### The mean nearest-neighbour distance and electron affinity of films that contain oxygen from calculation

The table below lists the mean nearest-neighbour distance and electron affinity of 11 films that contain oxygen, all calculated with r2SCAN in the unnamed code.

```
crystal           crystal structure    film  mean nearest-neighbour distance (Å)  electron affinity (eV)
TaNbO5(010)                  P2_1/m   9.6 Å                                1.870                    3.93
ScIn2Cu3O6(010)                C2/m   4.9 Å                                1.874                    3.64
ScAlMgO4(11-20)                 R3m   4.9 Å                                1.891                    1.67
TiZnO3(0001)                    R-3  18.4 Å                                1.894                    3.06
Na3VO4(100)                   I-42m  10.0 Å                                1.904                    2.26
Li2TaSbO6(11-20)                R-3  10.4 Å                                1.920                    4.45
ScTaO4(010)                    P2/c  17.0 Å                                1.937                    2.74
HfSnO4(100)                    Cmmm   6.8 Å                                1.996                    5.63
LaSbO4(010)                    Pbcn   6.5 Å                                2.011                    2.11
Lu4S5O(100)                      C2   9.8 Å                                2.376                    2.93
LaAgSO(100)                  P4/nmm   8.2 Å                                2.405                    2.54
```

The mean nearest-neighbour distance ranges from 1.870 Å for TaNbO5(010) up to 2.405 Å for LaAgSO(100). The mean nearest-neighbour distance and the electron affinity seem to vary independently in this set of crystals, with no clear pattern linking them. In mean nearest-neighbour distance, Li2TaSbO6(11-20) and ScTaO4(010) hardly differ (1.920 Å and 1.937 Å). In electron affinity, on the other hand, they are clearly different (4.45 eV and 2.74 eV).